# Results for crystals that contain oxygen: density and mean nearest-neighbour distance

The table lists the density and mean nearest-neighbour distance of 8 crystals that contain oxygen, calculated with SevenNet-l3i5 in SevenNet 0.13.0. No calculation is needed for the mean atomic mass, which follows from the formula.

```
crystal    structure  density (g/cm³)  mean nearest-neighbour distance (Å)  mean atomic mass (u)
La3AlO6         P3m1            5.997                                2.255                  54.0
Na2NiO2         Immm            3.555                                2.077                  27.3
TiGe3O8         Immm            5.452                                1.909                  32.8
CsLiTa2O6      Fm-3m            7.442                                2.196                  59.8
ZrSiO4         P-3m1            2.205                                1.762                  30.6
ZrSiGe2O8       Cmmm            5.342                                1.886                  32.7
Zn2SbAsO7       C2/m            4.978                                1.851                  39.9
SiGe3O8         Cmmm            5.595                                1.844                  31.2
```

The mean atomic mass and the density tend to increase together across the table. The tendency does not hold for Zn2SbAsO7 and SiGe3O8: the mean atomic mass of Zn2SbAsO7 is higher (39.9 u against 31.2 u), but its density, 4.978 g/cm³, is lower than that of SiGe3O8, 5.595 g/cm³. The lower density of Zn2SbAsO7 compared with SiGe3O8, despite heavier atoms, follows from the volume per atom, 13.3 Å³ against 9.2 Å³. Density being mean atomic mass divided by volume per atom, the volume difference prevails. At the extremes of density stand CsLiTa2O6 with 7.442 g/cm³ and ZrSiO4 with 2.205 g/cm³. ZrSiO4 and SiGe3O8 have nearly the same mean atomic mass, 30.6 u and 31.2 u, but clearly different values of density, 2.205 g/cm³ and 5.595 g/cm³.